Below are the maximum shift of a host atom, outward shift of the neighbours and defect formation energy of 8 aluminium vacancies. All values come from calculations with PBEsol in VASP 6.6.1.

```
crystal     crystal structure                                                      defect  max. shift of a host atom (Å)  mean outward shift of neighbours (Å)  defect formation energy (eV)
Al4RuOs                  C2/m  Al vacancy (next to 9 Al, 3 Os and 2 Ru), cell of 35 atoms                            0.2                                   0.0                         3.060
Al5InN6                  P2/m                  Al vacancy (site 2 of 3), cell of 23 atoms                            0.2                                   0.1                         7.160
BaLaAl2Si2             P6/mmm                                Al vacancy, cell of 35 atoms                            0.2                                  -0.2                         1.638
Al7Co                   P-6m2                  Al vacancy (site 1 of 4), cell of 31 atoms                            0.2                                  -0.1                         1.946
ZrHfAl4C5                 R3m                  Al vacancy (site 2 of 4), cell of 32 atoms                            0.1                                   0.1                         5.853
Al3CuAg                  P3m1                 Al vacancy (12-fold site), cell of 29 atoms                            0.1                                   0.0                         0.192
Sc3Al2N5                 R-3m                                Al vacancy, cell of 39 atoms                            0.1                                   0.1                         8.262
AlCuIr                   Pmmm                                Al vacancy, cell of 23 atoms                            0.1                                   0.0                         3.540
```

Where the outward shift of the neighbours is larger, the defect formation energy is usually higher too. With an outward shift of the neighbours of 0.0 Å, the Al vacancy in Al3CuAg exceeds the Al vacancy in Al7Co (-0.1 Å) in this respect, yet the defect formation energy of the Al vacancy in Al3CuAg, 0.192 eV, is lower than that of the Al vacancy in Al7Co, 1.946 eV. The highest defect formation energy in the table belongs to the Al vacancy in Sc3Al2N5 (8.262 eV), the lowest to the Al vacancy in Al3CuAg (0.192 eV).

Here every defect is neutral, and atoms are exchanged with the pure elements when the energies are computed.